### Point defects in crystals that contain selenium: distance to the site's neighbours and change in volume per atom

The distance to the site's neighbours and change in volume per atom in this table came from rev-vdW-DF2 calculations run in VASP, one for each of the 9 point defects in crystals that contain selenium.

```
crystal	crystal structure	defect	mean distance to neighbours (Å)	change in volume (%)
GeSn2Se6	P-3m1	Bi-doped, cell of 36 atoms	2.854	-0.307
GeSnSe2	Pmc2_1	25% Sb, −0.5% biaxial strain in the (001) plane	2.884	-0.263
Mg2Al2Se5	P-3m1	Zn-doped, cell of 36 atoms	2.474	-0.284
WMo3Te5Se3	P3m1	Bi-doped, cell of 36 atoms	2.901	0.005
Sn2SeS3	Cm	5.56% As	2.724	-1.460
SiSe2	Ibam	25% Al, +1% biaxial strain in the (100) plane	2.406	-4.359
ZrSe2	CdI2 type	11.1% Ga	2.654	-1.423
InSe	R3m	Br-doped, cell of 28 atoms	2.860	1.751
SnSeS	P6_3mc	25% Cl	2.837	0.585
```

Looking down the change in volume per atom column, Br-doped InSe came out on top with 1.751 %, while SiSe2 with 25% Al was at the other end with -4.359 %. We saw distance to the site's neighbours follow change in volume per atom in the main, so that a larger change in volume per atom usually went with a larger distance to the site's neighbours. Take Zn-doped Mg2Al2Se5 and Sn2SeS3 with 5.56% As. Zn-doped Mg2Al2Se5 had a larger change in volume per atom (-0.284 % vs. -1.460 %) but a smaller distance to the site's neighbours (2.474 Å vs. 2.724 Å), which went against the trend. Br-doped InSe and Bi-doped WMo3Te5Se3 broke the pattern too: Br-doped InSe had the larger change in volume per atom, 1.751 % against 0.005 %, yet its distance to the site's neighbours was smaller, 2.860 Å against 2.901 Å.